### Crystals that contain germanium: calculated maximum zone-centre phonon frequency without LO shift, mean nearest-neighbour distance, formation energy and Poisson's ratio

For 11 crystals that contain germanium, we calculated the maximum zone-centre phonon frequency without LO shift, mean nearest-neighbour distance, formation energy and Poisson's ratio with PET-OMAD-S+D3(BJ), using UPET 0.3.1, and the results are collected in the table below.

| crystal | structure | max. phonon at Γ, no LO shift (cm⁻¹) | mean nearest-neighbour distance (Å) | formation energy (eV/atom) | Poisson's ratio |
|---|---|---|---|---|---|
| GeSnBi4Se8 | Cm | 196 | 2.8029 | −0.3572 | 0.2767 |
| ZnGeSb2 | I-42d | 231 | 2.5879 | 0.0883 | 0.3039 |
| Ru4Si3Ge | R3 | 439 | 2.3853 | −0.6837 | 0.3015 |
| ZnGeN2 | R-3m | 636 | 2.0627 | −0.0591 | 0.2720 |
| Hf5GeN8 | Pm | 886 | 1.9859 | −1.3678 | 0.3511 |
| Si5GeC4 | I-4 | 782 | 1.9363 | −0.0378 | 0.2621 |
| Hf3Ge3N8 | P-6 | 880 | 1.8936 | −0.8431 | 0.3781 |
| SiGe5N8 | R-3m | 869 | 1.8936 | −0.4423 | 0.1993 |
| Si3Ge3N8 | R-3m | 923 | 1.8716 | −0.8180 | 0.1928 |
| SiGe5N8 | I-4 | 879 | 1.7993 | −0.4081 | 0.2857 |
| TiSiGeN4 | Pm | 966 | 1.7881 | −0.9331 | 0.2996 |

- The highest formation energy in the table belongs to ZnGeSb2 (0.0883 eV/atom), and the lowest belongs to Hf5GeN8 (−1.3678 eV/atom).
- There is a broad tendency for the formation energy to be lower in crystals whose maximum zone-centre phonon frequency without LO shift is higher.
- Compare Si5GeC4 with GeSnBi4Se8. The maximum zone-centre phonon frequency without LO shift is higher for Si5GeC4 (782 cm⁻¹ against 196 cm⁻¹), but the formation energy of Si5GeC4 is higher (−0.0378 eV/atom against −0.3572 eV/atom).
- The same kind of exception also appears for SiGe5N8 (I-4) and Ru4Si3Ge, where the higher maximum zone-centre phonon frequency without LO shift belongs to SiGe5N8 (I-4) (879 cm⁻¹ against 439 cm⁻¹) and yet the formation energy of SiGe5N8 (I-4) is higher, at −0.4081 eV/atom compared with −0.6837 eV/atom for Ru4Si3Ge.
- The maximum zone-centre phonon frequency without LO shift of Hf5GeN8 (886 cm⁻¹) is close to that of SiGe5N8 (I-4) (879 cm⁻¹), whereas their formation energy is clearly different (−1.3678 eV/atom and −0.4081 eV/atom).
- The mean formation energy is −0.6959 eV/atom among the 7 crystals that contain nitrogen and −0.2476 eV/atom among the rest.